In this experiment 9 crystals that contain zinc were calculated with r2SCAN+D4 in the unnamed code, and their minimum direct gaps are set out below. The crystal structures had been relaxed beforehand with r2SCAN. Unlike the other quantities, the mean atomic mass requires no calculation beyond the formula.

| crystal | minimum direct gap (eV) | mean atomic mass (u) |
|---|---|---|
| HgZnTe2 (R3m) | 0.4 | 130 |
| ZnGaCuSe3 (Cm) | 0.4 | 73 |
| MgZn3Cd2O6 (P31m) | 1.1 | 45 |
| ZnSe (wurtzite) | 1.9 | 72 |
| MgZnSe2 (P3m1) | 2.2 | 62 |
| Zn2BeSe2S (P3m1) | 2.5 | 55 |
| Mg4Zn3O7 (R-3m) | 2.7 | 29 |
| ZnS (P6_3mc) | 2.7 | 49 |
| Mg5Zn2O7 (C2/m) | 4.5 | 26 |

Sorting the table by mean atomic mass shows the minimum direct gap decreasing for the most part. The tendency fails for MgZnSe2 relative to MgZn3Cd2O6: the mean atomic mass is higher for MgZnSe2 (62 u, as against 45 u), whereas the minimum direct gap is larger (2.2 eV, as against 1.1 eV). It should be borne in mind that these calculations say nothing about whether every crystal listed can be synthesised. Some are known only on paper.